# Calculated band gap, longitudinal speed of sound and bulk modulus for crystals of space group C2/m

Calculated values only: band gap, longitudinal speed of sound and bulk modulus of 12 crystals of space group C2/m, obtained with the unnamed code at the PBEsol level.

```
crystal,band gap (eV),longitudinal speed of sound (km/s),bulk modulus (GPa)
SrCa4O5,3.4,7.354,109.1
La2YCu3O6,2.4,5.352,115.5
Sc3GaIn2N6,1.7,7.397,201.4
Ac4AsPH4Br2,1.3,3.779,55.8
Y2Sc2InN5,0.7,7.576,181.2
Ru3OsAs8,0.5,6.021,172.3
Si4C,0.0,8.954,116.7
Ti3TaMn4,0.0,6.206,213.7
HfZn3AlGa2,0.0,4.651,88.8
GeSn2Te2Se2,0.0,3.254,48.8
BaSrRh4Ge4,0.0,4.439,83.5
Ta2Br,0.0,3.915,122.7
```

The bulk modulus ranges from 48.8 GPa for GeSn2Te2Se2 to 213.7 GPa for Ti3TaMn4. A higher bulk modulus tends to come with a higher longitudinal speed of sound in this set. Compare Ti3TaMn4 with Si4C. The bulk modulus of Ti3TaMn4 is 213.7 GPa, that of Si4C 116.7 GPa, and yet the longitudinal speed of sound of Ti3TaMn4 (6.206 km/s) is lower than that of Si4C (8.954 km/s). A further exception: Ta2Br has the higher bulk modulus (122.7 GPa against 109.1 GPa for SrCa4O5), but its longitudinal speed of sound (3.915 km/s) is lower than the 7.354 km/s of SrCa4O5. With bulk moduli of 115.5 GPa and 116.7 GPa, La2YCu3O6 and Si4C are close, but their longitudinal speeds of sound of 5.352 km/s and 8.954 km/s are not.